# Data set of gap between filled and empty levels, maximum shift of a host atom and outward shift of the neighbours for point defects in crystals that contain selenium

For 8 point defects in crystals that contain selenium, the table reports the gap between filled and empty levels, maximum shift of a host atom and outward shift of the neighbours. These are calculated values: the unnamed code was used with rVV10 throughout.

| crystal | crystal structure | defect | gap between filled and empty levels (eV) | max. shift of a host atom (Å) | mean outward shift of neighbours (Å) |
|---|---|---|---|---|---|
| GeSb2Te2Se2 | R3m | Se vacancy (6-fold site), cell of 27 atoms | 0.06 | 0.13 | −0.1 |
| Ge4Se3S | Pm | Ge vacancy (site 4 of 4), cell of 31 atoms | 0.00 | 0.24 | 0.0 |
| Ga8Se5S3 | P3m1 | Se-on-S antisite (site 1 of 3), cell of 48 atoms | 0.50 | 0.06 | 0.1 |
| Ge3SnSe2S2 | Pm | Ge-on-S antisite (next to 1 Ge and 2 Sn), cell of 32 atoms | 0.13 | 0.26 | 0.1 |
| Sb6Te4Se4S | Cm | Sb vacancy (site 1 of 4), cell of 29 atoms | 0.00 | 0.48 | 0.1 |
| Ge3SnSe3S | Pm | Sn-on-Se antisite (next to 3 Ge), cell of 32 atoms | 0.09 | 0.28 | 0.2 |
| In8TeSe6S | P3m1 | Te-on-In antisite (site 2 of 8), cell of 48 atoms | 0.00 | 0.37 | 0.2 |
| Ge4Sn4TeSe7 | Pm | Sn vacancy (site 4 of 4), cell of 31 atoms | 0.00 | 1.04 | 0.4 |

The largest outward shift of the neighbours in the table belongs to the Sn vacancy in Ge4Sn4TeSe7, at 0.4 Å. The smallest belongs to the Se vacancy in GeSb2Te2Se2, at −0.1 Å. Looking at the maximum shift of a host atom and the outward shift of the neighbours side by side, the two tend to rise together. Compare the Ge vacancy in Ge4Se3S with the Se-on-S antisite in Ga8Se5S3. Although the Ge vacancy in Ge4Se3S has the larger maximum shift of a host atom (0.24 Å, against 0.06 Å for the Se-on-S antisite in Ga8Se5S3), its outward shift of the neighbours of 0.0 Å is smaller than the 0.1 Å of the Se-on-S antisite in Ga8Se5S3. The mean outward shift of the neighbours is 0.2 Å for the 3 crystals that contain tin and 0.1 Å for all the others.